We report the calculated density of states near the Fermi level, defect formation energy and outward shift of the neighbours of 10 point defects in crystals that contain copper. All values come from PBEsol runs in GPAW.

\begin{tabular}{lrrrrr}
\hline
crystal & crystal structure & defect & DOS within 0.4 eV of the Fermi level (states/eV per atom) & defect formation energy (eV) & mean outward shift of neighbours (Å) \\
\hline
Mg3CuO4 & Pm-3m & Cu vacancy, cell of 31 atoms & 0.16 & 0.6 & 0.18 \\
MgCuBi & half-Heusler & Mg vacancy, cell of 23 atoms & 0.22 & 0.8 & -0.01 \\
Al5CuWMo & P4/mmm & Cu-on-W antisite, cell of 32 atoms & 0.23 & 0.6 & 0.00 \\
CuS & P6\_3/mmc & Cu-on-S antisite (5-fold site), cell of 36 atoms & 0.29 & 3.1 & 0.10 \\
MgCu4Sn & F-43m & Cu vacancy, cell of 23 atoms & 0.29 & 1.2 & -0.04 \\
BaCu4As2 & R-3m & As vacancy, cell of 27 atoms & 0.33 & 1.9 & -0.14 \\
NiCu7 & Fm-3m & Ni-on-Cu antisite (next to 12 Cu), cell of 32 atoms & 0.40 & 0.1 & -0.01 \\
TiAl2Cu & P4/mmm & Al-on-Ti antisite, cell of 32 atoms & 0.43 & 0.4 & -0.03 \\
CuSe2 & Pa-3 & Cu vacancy, cell of 23 atoms & 0.60 & 0.5 & 0.02 \\
Hf2Cu & I4/mmm & Hf vacancy, −1\% biaxial strain in the (001) plane, cell of 26 atoms & 0.70 & 3.0 & 0.00 \\
\hline
\end{tabular}

The outward shift of the neighbours varies without a discernible dependence on the density of states near the Fermi level. The outward shift of the neighbours spans from -0.14 Å for the As vacancy in BaCu4As2 to 0.18 Å for the Cu vacancy in Mg3CuO4. Defect energies are referenced to the pure elements as reservoirs for exchanged atoms, and all defects are neutral.